## Reading a table of crystals that contain aluminium: volume per atom and band gap

The volume per atom and band gap of 9 crystals that contain aluminium appear in the table that follows. They come from calculations with r2SCAN+D3(BJ)-ATM, carried out in the unnamed plane-wave code.

\begin{tabular}{lrrr}
\hline
crystal & structure & volume per atom (Å³) & band gap (eV) \\
\hline
Al2O3 & Pna2\_1 & 8.93 & 6.05 \\
LaAlO3 & cubic perovskite & 10.79 & 4.03 \\
NbAlO4 & P-1 & 11.92 & 3.23 \\
AlInCdO4 & R3m & 12.15 & 1.58 \\
YAlGaN3 & Cc & 12.71 & 2.73 \\
Hf3AlN & Cmcm & 16.49 & 0.00 \\
HfAl & WC type & 19.21 & 0.00 \\
Al2InBP4 & R3m & 19.41 & 0.53 \\
AlGa2As2P & P3m1 & 21.72 & 1.52 \\
\hline
\end{tabular}

The 4 crystals that contain oxygen have a mean band gap of 3.72 eV, while the others average 0.96 eV. As a general tendency, where the volume per atom is larger, the band gap is smaller. Compare AlGa2As2P with Hf3AlN. The volume per atom of AlGa2As2P is larger (21.72 Å³ against 16.49 Å³), while its band gap is larger (1.52 eV against 0.00 eV).

We cannot tell from such calculations whether every crystal here can be made, and some are known only on paper.